### Volume per atom and formation energy, crystals that contain indium

The volume per atom and formation energy of 8 crystals that contain indium were calculated with MACE-MPA-0+D3(BJ), using MACE, and are given in the table. The mean atomic mass is fixed by the formula and is not a result of the runs.

| crystal | structure | volume per atom (Å³) | mean atomic mass (u) | formation energy (eV/atom) |
|---|---|---|---|---|
| In2HgTe4 | I-4 | 34.813 | 134.38 | −0.25 |
| Al3InHg2Te8 | C2 | 32.984 | 115.55 | −0.30 |
| AlIn2Sb3 | Cc | 32.572 | 103.65 | −0.06 |
| In6Te2Se3S | Cm | 31.429 | 101.09 | −0.43 |
| In4AsP3 | Amm2 | 26.560 | 78.39 | −0.18 |
| Ga9In3Te2SeS9 | P31m | 24.900 | 66.44 | −0.59 |
| Al5InAs6 | Cm | 23.566 | 58.27 | −0.38 |
| GaInO3 | R-3 | 11.339 | 46.51 | −1.92 |

The volume per atom of In2HgTe4, 34.813 Å³, is the largest in the table. That of GaInO3, 11.339 Å³, is the smallest. Every crystal holds the same rank in volume per atom as in mean atomic mass. For the 4 crystals that contain tellurium, mean volume per atom is 31.032 Å³. For all others it is 23.509 Å³.